This table lists the maximum atomic spin moment and band gap of 9 crystals that contain manganese, calculated with revPBE in Quantum ESPRESSO 7.5. For the structures, we relied on a prior relaxation with PBE. The mean atomic mass is taken from the formula rather than from the calculations.

```
crystal              max. spin moment of an atom (μB)  mean atomic mass (u)  band gap (eV)
Na2MnCl4 (Pbam)                                  4.38                 34.67            2.2
LiNbMnO4 (P4_322)                                4.06                 31.25            1.3
Na4MnNiCl8 (P2/m)                                4.38                 34.94            0.7
MnNiF4 (Cmmm)                                    4.10                 31.60            0.6
Ba2MnHgO4 (P4/mmm)                               2.38                 74.27            0.2
Li4VMnCo2P4 (I-42m)                              1.85                 31.28            0.0
MnNi3 (Cu3Au type)                               3.22                 57.75            0.0
MnFe2Ni7Pt2 (Pmmm)                               3.49                 80.64            0.0
Mn3Ge (Cu3Au type)                               1.92                 59.36            0.0
```

In most cases, the crystals with a larger band gap also show a larger maximum atomic spin moment. Ba2MnHgO4 and MnFe2Ni7Pt2 go against the trend. With 0.2 eV against 0.0 eV, Ba2MnHgO4 has the larger band gap, yet its maximum atomic spin moment of 2.38 μB is smaller than the 3.49 μB of MnFe2Ni7Pt2.